**Table of densities of states near the Fermi level for crystals that contain tin**

The following 13 crystals that contain tin are shown with densities of states near the Fermi level. The calculations used PBEsol and were run in GPAW. Unlike the other values, the mean atomic mass follows directly from the formula.

| crystal | DOS within 0.2 eV of the Fermi level (states/eV per atom) | mean atomic mass (u) |
|---|---|---|
| SiSnC (C2/m) | 0.11 | 52.9 |
| In3AuSn (Cm) | 0.37 | 132.0 |
| Sn2N (I4_1/amd) | 0.41 | 83.8 |
| CaCdSn (P-62m) | 0.15 | 90.4 |
| CoNiSn2 (Pnnm) | 0.58 | 88.8 |
| V3GeSnC3 (Pmm2) | 0.55 | 47.5 |
| Si2GeSnC2 (Cm) | 0.11 | 45.3 |
| NiPdSn2 (Pmn2_1) | 0.26 | 100.6 |
| GeSn (R-3m) | 0.18 | 95.7 |
| Au2SnTe3 (Imm2) | 0.25 | 149.2 |
| Si3Ge2Sn (P3m1) | 0.10 | 58.0 |
| Mg7Sn (P-6m2) | 0.46 | 36.1 |
| GeSn2Pb (P-4m2) | 0.15 | 129.3 |

Knowing the density of states near the Fermi level of a crystal here says little about its mean atomic mass. The mean density of states near the Fermi level is 0.11 states/eV per atom for the 3 crystals that contain silicon and 0.34 states/eV per atom for the rest. The density of states near the Fermi level is highest for CoNiSn2 (0.58 states/eV per atom) and lowest for Si3Ge2Sn (0.10 states/eV per atom).